### Density and volume per atom across crystals of four elements

I ran PBEsol calculations in Quantum ESPRESSO for 12 crystals of four elements, and the table collects the resulting density and volume per atom. The mean atomic mass in the table is not a calculated result. It follows directly from the formula.

| crystal | mean atomic mass (u) | density (g/cm³) | volume per atom (Å³) |
|---|---|---|---|
| CsSnI2Br (P4/mmm) | 117 | 4.481 | 43.383 |
| AlGaIn2Sb4 (Pm) | 102 | 5.359 | 31.507 |
| Hf2NbCN2 (P3m1) | 82 | 11.966 | 11.331 |
| Cu6I3Br2F (P31m) | 78 | 5.803 | 22.435 |
| Ba2HfNbO6 (P4/mmm) | 64 | 7.637 | 13.961 |
| ScAlCdCu (F-43m) | 62 | 6.152 | 16.729 |
| Ti2GaTlS6 (Pmm2) | 56 | 3.880 | 24.059 |
| CsLaTi2S6 (P-6m2) | 56 | 4.403 | 21.116 |
| Zr2TiNiSi4 (Pm) | 50 | 5.498 | 15.151 |
| TiNbMoN3 (P3m1) | 46 | 7.826 | 9.857 |
| ZrHfTi4N6 (Cm) | 45 | 7.432 | 10.152 |
| K2NbVO6 (P4/mmm) | 32 | 4.488 | 11.766 |

If you compare densities and volumes per atom, the crystals with the higher densities mostly have the smaller volumes per atom. An example that does not fit is AlGaIn2Sb4 against CsLaTi2S6: 5.359 g/cm³ against 4.403 g/cm³ in density, but 31.507 Å³ against 21.116 Å³ in volume per atom, so the volume per atom of AlGaIn2Sb4 is larger. Why is AlGaIn2Sb4 denser than CsLaTi2S6 when its atoms have more room? Because its atoms are heavier on average, 102 u against 56 u. Density is mean atomic mass divided by volume per atom, and here the larger mass outweighs the larger volume. Cu6I3Br2F and K2NbVO6 are another exception: Cu6I3Br2F has the higher density of the two (5.803 g/cm³ against 4.488 g/cm³), yet its volume per atom is larger, at 22.435 Å³ compared with 11.766 Å³ for K2NbVO6. Although the atoms of Cu6I3Br2F take up more room than those of K2NbVO6, Cu6I3Br2F is denser. This comes down to mass. The mean atomic mass is 78 u for Cu6I3Br2F and 32 u for K2NbVO6, and since density is mean atomic mass divided by volume per atom, the higher mass wins out. If you take only the 3 crystals that contain nitrogen, their mean density is 9.075 g/cm³. For the others it is 5.300 g/cm³. CsSnI2Br and K2NbVO6 have nearly the same density (4.481 g/cm³ and 4.488 g/cm³), but their volumes per atom differ clearly, at 43.383 Å³ and 11.766 Å³.